Mean nearest-neighbour distance, density and minimum optical phonon frequency: crystals of space group Cmmm

We calculated the mean nearest-neighbour distance, density and minimum optical phonon frequency of 7 crystals of space group Cmmm with r2SCAN, using GPAW. The table collects the results. Mean atomic mass comes straight from the formula, not from the calculations.

| crystal | mean nearest-neighbour distance (Å) | density (g/cm³) | mean atomic mass (u) | min. optical phonon at Γ (cm⁻¹) |
|---|---|---|---|---|
| TaW | 2.779 | 17.95 | 182.4 | 142.6 |
| TaAl | 2.825 | 10.39 | 104.0 | 204.1 |
| TiMo | 2.663 | 7.53 | 71.9 | 167.3 |
| AlMo | 2.689 | 6.73 | 61.5 | 91.7 |
| TiSi | 2.631 | 4.37 | 38.0 | 140.9 |
| TiAl3 | 2.735 | 3.35 | 32.2 | 98.7 |
| Li2CoCl4 | 2.465 | 2.71 | 30.7 | -299.1 |

Crystals with a higher mean atomic mass mostly have a higher minimum optical phonon frequency too. TaW and TaAl go against this. TaW has the higher mean atomic mass, 182.4 u to 104.0 u, while its minimum optical phonon frequency of 142.6 cm⁻¹ is lower than the 204.1 cm⁻¹ of TaAl. The minimum optical phonon frequency ranges from -299.1 cm⁻¹ for Li2CoCl4 up to 204.1 cm⁻¹ for TaAl. A word on the phonon table. Negative values mark imaginary frequencies, and a structure with an imaginary frequency is not stable in this form.